Table of density, minimum direct gap and mean nearest-neighbour distance for crystals that contain oxygen

This table gives calculated density, minimum direct gap and mean nearest-neighbour distance for 8 crystals that contain oxygen. The calculations used rev-vdW-DF2 and were run in VASP.

| crystal | density (g/cm³) | minimum direct gap (eV) | mean nearest-neighbour distance (Å) |
|---|---|---|---|
| Hg2SO4 (P2/c) | 6.9 | 2.5 | 1.701 |
| ZrWO5 (Pmc2_1) | 5.1 | 1.1 | 1.867 |
| TaAlO4 (P-4m2) | 7.6 | 3.0 | 1.916 |
| GeO (Pnma) | 4.6 | 1.7 | 1.940 |
| W3S4O5 (Amm2) | 5.0 | 0.2 | 1.981 |
| Sb2O3 (Pmmn) | 5.7 | 1.2 | 2.043 |
| Zn2Ge3Pb3O8 (P4mm) | 6.8 | 0.6 | 2.124 |
| Ba2TaBiO6 (Pmm2) | 7.2 | 2.3 | 2.137 |

Among these crystals, TaAlO4 shows the largest minimum direct gap (3.0 eV), while W3S4O5 shows the smallest (0.2 eV). Across the table, the minimum direct gap is usually larger where the density is higher. Compared with GeO, Zn2Ge3Pb3O8 has a higher density (6.8 g/cm³ versus 4.6 g/cm³) but a smaller minimum direct gap (0.6 eV versus 1.7 eV), contrary to the general pattern. A similar density, 6.9 g/cm³ for Hg2SO4 and 6.8 g/cm³ for Zn2Ge3Pb3O8, does not imply a similar minimum direct gap here, since the values are 2.5 eV and 0.6 eV.